We calculated the distance to the site's neighbours and change in volume per atom of 16 point defects in crystals that contain chlorine with PBE+D3(BJ), using VASP. The table shows the results.

```
crystal        crystal structure                                            defect  mean distance to neighbours (Å)  change in volume (%)
Zn2NCl                      P3m1   11.1% C, +2% biaxial strain in the (0001) plane                            2.009                 0.589
Ru2Br5Cl                    Amm2                                             20% S                            2.201                -2.408
KNbCl6                      P2_1                        Hf-doped, cell of 32 atoms                            2.444                 0.909
SbI3Cl8                      P-1                                          8.33% Se                            2.488                 1.032
TiCl3                   P6_3/mcm                                          16.7% Zr                            2.501                 2.466
ZrCl3                   P6_3/mcm                                            25% Hf                            2.505                 0.179
Sb4P3Cl3                      Pm                                           16.7% S                            2.540                -0.016
MgCdCl4                     C2/m                        Li-doped, cell of 36 atoms                            2.560                -2.053
MnCl2                   P4_2/nmc                        In-doped, cell of 24 atoms                            2.597                 3.843
Rb3KSe2Br6Cl6                R3m                        Sb-doped, cell of 36 atoms                            2.605                 1.254
ZnCd2Cl6                   P-3m1                                          12.5% Ga                            2.611                -0.338
MgCl2                       R-3m  3.12% Se, +2% biaxial strain in the (0001) plane                            2.614                -0.117
NbCl4                       C2/m                        Br-doped, cell of 30 atoms                            2.669                 0.889
CuBiSCl2                    Cmcm                                          16.7% Zr                            2.683                -0.978
SrSnNCl                      R3m                                            25% Tl                            2.892                -1.768
ZrNCl                       R-3m                        Br-doped, cell of 24 atoms                            3.035                 1.317
```

The distance to the site's neighbours does not follow the change in volume per atom in any clear way for these crystals. The distance to the site's neighbours ranges from 2.009 Å for Zn2NCl with 11.1% C to 3.035 Å for Br-doped ZrNCl.